### Results for crystals of the WC type: elastic constant C33, elastic constant C13 and lattice parameter a

This section reports elastic constant C33, elastic constant C13 and lattice parameter a of 6 crystals of the WC type, computed with LDA in VASP.

\begin{tabular}{lrrr}
\hline
crystal & C33 (GPa) & C13 (GPa) & a (Å) \\
\hline
WC & 1013 & 199 & 2.8911 \\
WN & 780 & 299 & 2.8347 \\
NiAg & 297 & 114 & 2.6570 \\
RhW & 605 & 214 & 2.7425 \\
CoAg & 271 & 110 & 2.6413 \\
WP & 562 & 193 & 3.2039 \\
\hline
\end{tabular}

Of the crystals listed, WP has the largest lattice parameter a, at 3.2039 Å, and CoAg the smallest, at 2.6413 Å. In general, the elastic constant C33 is higher where the lattice parameter a is larger. The relation is a tendency, not a rule. WP and WN do not follow this tendency. WP has the larger lattice parameter a (3.2039 Å against 2.8347 Å), but its elastic constant C33 (562 GPa) is lower than that of WN (780 GPa).